Calculated formation energy, lattice parameter a and band gap of crystals with the wurtzite structure

Listed here are 6 crystals with the wurtzite structure with their formation energy, lattice parameter a and band gap. The values come from calculations with RPBE, run in SIESTA.

```
crystal  formation energy (eV/atom)   a (Å)  band gap (eV)
InN                            0.07  3.6432           0.00
HfN                           -1.33  3.5013           0.00
AlSb                          -0.21  4.4283           1.04
MgO                           -2.59  3.3846           3.19
AlN                           -1.41  3.1385           4.10
BN                            -1.29  2.5628           5.45
```

The lattice parameter a and the band gap mostly move in opposite directions in this table. Against the trend, AlSb combines a larger lattice parameter a than HfN (4.4283 Å versus 3.5013 Å) with a larger band gap (1.04 eV versus 0.00 eV).